Results for crystals that contain tellurium: mean nearest-neighbour distance and Debye temperature

We calculated the mean nearest-neighbour distance and Debye temperature of 10 crystals that contain tellurium with PBEsol in VASP 6.6.1. The table reports the results.

| crystal | mean nearest-neighbour distance (Å) | elastic Debye temperature (K) |
|---|---|---|
| Sr4Te3O (Pm-3m) | 3.20 | 235.06 |
| Na3LiTe2 (Pn-3m) | 3.07 | 198.15 |
| CdTe (P3_121) | 2.84 | 173.79 |
| K4Li4TeS3 (I4mm) | 2.77 | 298.29 |
| InCdAsTe (R3m) | 2.67 | 193.60 |
| MgZn2Al3Sb3Te3 (Cm) | 2.65 | 241.97 |
| ZnAlSbTe (R3m) | 2.63 | 249.62 |
| ZnCd3TeSe3 (P3m1) | 2.59 | 188.63 |
| AlCuTe2 (I-42d) | 2.57 | 242.12 |
| ZnCd3Te3S (R3m) | 2.55 | 183.42 |

Within this set, knowing the mean nearest-neighbour distance of a crystal says little about its Debye temperature.